## Computed values: band gaps of crystals that contain oxygen

In this example, VASP 6.6.1 and RPBE were used to calculate the band gaps for 7 crystals that contain oxygen, and the results are collected in the table below. The mean atomic mass in the table is not a calculated result. It follows directly from the chemical formula.

| crystal | mean atomic mass (u) | band gap (eV) |
|---|---|---|
| Ag2O (Pn-3m) | 77.2 | 0.00 |
| La2O3 (P-3m1) | 65.2 | 3.89 |
| SrO (rock salt) | 51.8 | 3.41 |
| MgVCl2O (Cm) | 32.4 | 0.60 |
| CaO (R-3m) | 28.0 | 3.65 |
| SiO2 (I4_122) | 20.0 | 4.89 |
| SiO2 (P4_32_12) | 20.0 | 5.56 |

As a general pattern, the mean atomic mass tends to be lower where the band gap is larger. Some crystals may not follow it. Exceptions do occur, such as La2O3 compared with MgVCl2O. With 3.89 eV against 0.60 eV, La2O3 has the larger band gap, but its mean atomic mass (65.2 u) is higher than that of MgVCl2O (32.4 u). A quick scan shows that the band gap ranges from 0.00 eV for Ag2O up to 5.56 eV for SiO2 (P4_32_12).